Crystals of space group R-3c compared by lattice parameter c, volume per atom, density and band gap

We calculated the lattice parameter c, volume per atom, density and band gap of 8 crystals of space group R-3c with revTPSS, running the calculations in VASP 6.6.1. The table gathers the results.

| crystal | c (Å) | volume per atom (Å³) | density (g/cm³) | band gap (eV) |
|---|---|---|---|---|
| LiBiO3 | 14.3014 | 12.160 | 7.208 | 0.719 |
| TaAgO3 | 13.8233 | 12.186 | 9.179 | 1.798 |
| ScBiO3 | 13.7671 | 13.257 | 7.564 | 2.045 |
| InBO3 | 15.5754 | 10.716 | 5.381 | 2.841 |
| LaScO3 | 13.8652 | 13.402 | 5.746 | 4.162 |
| ScBO3 | 15.3628 | 10.203 | 3.377 | 4.424 |
| GaF3 | 13.2155 | 11.735 | 4.483 | 5.242 |
| AlF3 | 12.5394 | 11.032 | 3.160 | 8.158 |

Of all the crystals listed, TaAgO3 has the highest density and AlF3 the lowest density, with 9.179 g/cm³ and 3.160 g/cm³. A crystal with a larger band gap will, more often than not, have a lower density. Not every pair follows this rule. TaAgO3 has a larger band gap than LiBiO3 (1.798 eV against 0.719 eV), yet its density is higher: 9.179 g/cm³ against 7.208 g/cm³.